Calculated maximum atomic spin moment and formation energy for crystals that contain iron

Calculated with PBEsol in SIESTA 5.4.2, the maximum atomic spin moment and formation energy of 6 crystals that contain iron are collected in the table below. Unlike the other columns, the mean atomic mass follows directly from the formula.

```
crystal               max. spin moment of an atom (μB)  formation energy (eV/atom)  mean atomic mass (u)
Fe2Ni2Pt3Rh (Cmmm)                                3.07                     -0.1606                114.65
FeCo3Pd2 (P3m1)                                   2.91                      0.0857                 74.25
Fe2Ni (antifluorite)                              2.79                      0.6220                 56.79
Fe3Co2 (I4/mmm)                                   2.70                     -0.0372                 57.08
MnFe2 (Fmmm)                                      2.12                      0.0571                 55.54
Fe2NF (R-3m)                                      1.45                     -0.6947                 36.17
```

Of all entries, Fe2Ni2Pt3Rh reaches the largest maximum atomic spin moment (3.07 μB) and Fe2NF the smallest (1.45 μB). Crystals with a larger maximum atomic spin moment mostly have a higher mean atomic mass as well. Fe2Ni and Fe3Co2 run against this tendency: Fe2Ni has the larger maximum atomic spin moment (2.79 μB against 2.70 μB), yet its mean atomic mass is lower, 56.79 u against 57.08 u.